**A survey of density and mean nearest-neighbour distance in crystals of space group P2/m**

Using UPET 0.3.1 with PET-OMat-S, the density and mean nearest-neighbour distance were calculated for 11 crystals of space group P2/m, and the results are gathered in the table. Note on the columns: the mean atomic mass is derived from the formula, not from the calculations.

```
crystal,density (g/cm³),mean atomic mass (u),mean nearest-neighbour distance (Å)
Si3GeO8,4.66,23.7,1.8017
Si3SnO8,5.04,27.6,1.8293
Nb2O5,4.37,38.0,1.9504
VMoC,7.46,53.0,2.0595
Mg7CuO8,3.88,22.6,2.0815
HfNb2MoN4,9.66,64.5,2.2332
CoAsS,6.05,55.3,2.2674
Si3Ge,3.08,39.2,2.3758
TiNb5Co8Ag2,8.82,75.0,2.5136
NiPdTe4,7.75,112.6,2.6282
AlIn5Ni2,7.12,89.8,2.7580
```

At one end of the range sits AlIn5Ni2, with a mean nearest-neighbour distance of 2.7580 Å. At the other end is Si3GeO8, with 1.8017 Å. The mean atomic mass and the mean nearest-neighbour distance tend to rise together, with a higher mean atomic mass generally accompanied by a larger mean nearest-neighbour distance. Not every crystal follows this pattern. Compare Si3SnO8 and Mg7CuO8, whose mean atomic mass values are 27.6 u and 22.6 u, respectively. Although the mean atomic mass of Si3SnO8 is higher, its mean nearest-neighbour distance (1.8293 Å) is smaller than that of Mg7CuO8 (2.0815 Å).